Table of density of states near the Fermi level, degree of spin polarisation near the Fermi level and net spin moment per atom for crystals of space group C2/m

I ran PBE calculations in Quantum ESPRESSO for 12 crystals of space group C2/m and collected their density of states near the Fermi level, degree of spin polarisation near the Fermi level and net spin moment per atom in the table below. Mean atomic masses are taken from the formulas, not from the calculations.

| crystal | mean atomic mass (u) | DOS within 0.2 eV of the Fermi level (states/eV per atom) | degree of spin polarisation (%) | net moment per atom (μB) |
|---|---|---|---|---|
| MgCo2Sn2S2 | 63.4 | 0.49 | 3 | 0.123 |
| FeCo2Te4 | 97.7 | 0.72 | 20 | 0.224 |
| AlCo | 43.0 | 0.70 | 25 | 0.149 |
| Al3Co2Cu | 43.7 | 0.60 | 31 | 0.193 |
| MnFeNi4Pt2 | 92.0 | 0.70 | 42 | 1.223 |
| Fe3Se4 | 69.1 | 0.85 | 44 | 0.665 |
| Fe4Ni3Pt | 74.3 | 0.64 | 49 | 1.649 |
| Fe3Ni2 | 57.0 | 1.02 | 67 | 1.824 |
| CoCu2 | 62.0 | 0.95 | 67 | 0.569 |
| Fe3Co2Pd5 | 81.8 | 0.89 | 68 | 1.474 |
| Fe3Ni5Pt2 | 85.1 | 1.12 | 68 | 1.227 |
| LuAg2RuO4 | 69.5 | 0.42 | 91 | 0.125 |

Crystals with a larger net spin moment per atom tend to have a higher density of states near the Fermi level as well, though not in every case. Not every crystal fits. Compared with CoCu2, Fe4Ni3Pt has a larger net spin moment per atom (1.649 μB versus 0.569 μB) but a lower density of states near the Fermi level (0.64 states/eV per atom versus 0.95 states/eV per atom). Mean net spin moment per atom: 1.481 μB for the 4 crystals that contain nickel, 0.440 μB for the others.